Calculated mean nearest-neighbour distance, transverse speed of sound and shear modulus for crystals that contain tin

The table gives calculated mean nearest-neighbour distance, transverse speed of sound and shear modulus for 7 crystals that contain tin. The calculations were done in SIESTA at the WC level.

| crystal | mean nearest-neighbour distance (Å) | transverse speed of sound (km/s) | shear modulus (GPa) |
|---|---|---|---|
| BaSnO3 (cubic perovskite) | 2.2500 | 3.8 | 99.14 |
| LaSnPb2 (P4/mmm) | 3.4376 | 1.6 | 24.89 |
| ZnCdSn2Sb4 (I-4) | 2.7279 | 1.9 | 19.44 |
| Si2SnO6 (C2) | 1.6754 | 2.3 | 20.62 |
| GeSn (P3m1) | 2.6467 | 2.2 | 25.56 |
| InAu2Sn (P-6m2) | 2.8282 | 1.1 | 14.04 |
| SiSn3 (P-4m2) | 2.6901 | 2.3 | 26.85 |

When we compare the mean nearest-neighbour distance with the transverse speed of sound, we see that a larger mean nearest-neighbour distance usually comes with a lower transverse speed of sound. This does not hold for BaSnO3 and Si2SnO6, though: the mean nearest-neighbour distance of BaSnO3 is larger (2.2500 Å compared with 1.6754 Å), yet its transverse speed of sound is higher than that of Si2SnO6 (3.8 km/s compared with 2.3 km/s). The largest mean nearest-neighbour distance we found belongs to LaSnPb2, at 3.4376 Å. The smallest belongs to Si2SnO6, at 1.6754 Å.